A table of ionisation energy and minimum direct gap for films that contain silicon

For 10 films that contain silicon, the following table gives the ionisation energy and minimum direct gap as calculated with PBE in CP2K. The atomic positions and cell shapes were relaxed in advance, using PBEsol.

```
crystal         crystal structure              film  ionisation energy (eV)  minimum direct gap (eV)
Si2Ge3Sn(010)                  Cm   4.0 Å, H-capped                   4.689                     2.02
HfSiO4(110)              I4_1/amd             4.7 Å                   7.878                     4.01
SiGe3(11-20)                 P3m1   7.9 Å, H-capped                   4.766                     1.76
SiGe(010)                    Imm2   3.9 Å, H-capped                   5.004                     2.07
SiO2(001)                P4_32_12             8.8 Å                   8.129                     3.60
HfSiC2(11-20)                P3m1             8.3 Å                   3.875                     1.12
Sc2Si2O7(110)                C2/m            10.2 Å                   7.350                     4.26
SiGe5(010)                   Imm2  18.0 Å, H-capped                   4.385                     0.85
SiGe4Sn(100)                 Imm2   6.1 Å, H-capped                   4.589                     1.17
SiGe5C2(11-20)               P3m1             9.0 Å                   4.511                     0.19
```

A higher ionisation energy mostly goes with a larger minimum direct gap here, although the trend is not strict. Not every crystal fits, though. SiO2(001) has a higher ionisation energy than Sc2Si2O7(110) (8.129 eV against 7.350 eV), yet a smaller minimum direct gap (3.60 eV against 4.26 eV). Taking the 3 crystals that contain oxygen on their own, their minimum direct gap averages 3.96 eV. For the remaining crystals the mean is 1.31 eV.